## Computed change in volume per atom and maximum gap near the Fermi level of point defects in crystals that contain gallium

For 16 point defects in crystals that contain gallium, the table gives the change in volume per atom and maximum gap near the Fermi level calculated with PBEsol in the unnamed code.

| crystal | crystal structure | defect | change in volume (%) | max. gap near the Fermi level (eV) |
|---|---|---|---|---|
| GaCuSe2 | I-42d | C-doped, cell of 40 atoms | -2.98 | 0.2 |
| Sc3Ga2InN6 | Cm | Si-doped, cell of 24 atoms | -1.93 | 1.3 |
| GaInS2 | Pmn2_1 | P-doped, cell of 32 atoms | -1.76 | 1.0 |
| GaInO3 | R3 | 12.5% Zn | -1.43 | 1.7 |
| ZnGa2O4 | spinel | B-doped, cell of 56 atoms | -1.28 | 2.4 |
| MgGa2GeN4 | I-4 | Si-doped, cell of 40 atoms | -0.06 | 2.0 |
| Ga2TeSe2 | I4_1md | Ge-doped, cell of 40 atoms | 0.10 | 0.7 |
| GaAl3N4 | Pm | Si-doped, cell of 32 atoms | 0.18 | 3.4 |
| NbGaO4 | C2/m | 16.7% Zn | 0.60 | 3.3 |
| GaP | wurtzite | 4.17% Se | 1.04 | 0.6 |
| Al5GaAs2P4 | P3m1 | Pb-doped, cell of 48 atoms | 1.20 | 0.5 |
| ZnGaNO | Pca2_1 | Ti-doped, cell of 32 atoms | 1.34 | 1.5 |
| AlGa5As3P3 | Cm | Sn-doped, cell of 36 atoms | 1.37 | 0.5 |
| Ga2InN3 | Cm | Pb-doped, cell of 24 atoms | 2.05 | 0.2 |
| Ga2AsP | P-4m2 | 12.5% Hg | 2.36 | 0.3 |
| TaGaO4 | P2/c | 12.5% S | 10.39 | 1.8 |

No clear relation between change in volume per atom and maximum gap near the Fermi level can be seen in this table. The largest change in volume per atom in the table belongs to TaGaO4 with 12.5% S (10.39 %), the smallest to C-doped GaCuSe2 (-2.98 %).